### Computed density of states near the Fermi level and maximum shift of a host atom for point defects in crystals that contain molybdenum

The table lists density of states near the Fermi level and maximum shift of a host atom for 9 point defects in crystals that contain molybdenum. We compute all values with GFN1-xTB in tblite.

```
crystal     crystal structure                                            defect  DOS within 0.4 eV of the Fermi level (states/eV per atom)  max. shift of a host atom (Å)
TaW2MoS8                P-6m2         S vacancy (site 3 of 4), cell of 35 atoms                                                      0.236                          0.120
NbMo3S8                  Pmm2         S vacancy (site 3 of 4), cell of 23 atoms                                                      0.241                          0.187
NbWMo2S8                 P3m1         S vacancy (site 5 of 8), cell of 35 atoms                                                      0.300                          0.149
NbW2MoS8                 Pmm2  Mo-on-W antisite (site 2 of 2), cell of 24 atoms                                                      0.321                          0.027
TiWMo2Se8               P-6m2        Se vacancy (site 4 of 4), cell of 35 atoms                                                      0.340                          0.221
ReW2MoS8                 Pmm2                 Mo interstitial, cell of 25 atoms                                                      0.368                          1.424
TaMo3Se2S6               Imm2                      Se vacancy, cell of 23 atoms                                                      0.373                          0.202
NbMoS4                  P-6m2        S vacancy (next to 3 Mo), cell of 23 atoms                                                      0.581                          0.146
TiMoSe2S2               P-6m2                Se-on-S antisite, cell of 24 atoms                                                      0.670                          0.060
```

The maximum shift of a host atom is largest for the Mo interstitial in ReW2MoS8 (1.424 Å) and smallest for the Mo-on-W antisite in NbW2MoS8 (0.027 Å). The maximum shift of a host atom does not follow the density of states near the Fermi level in any clear way here.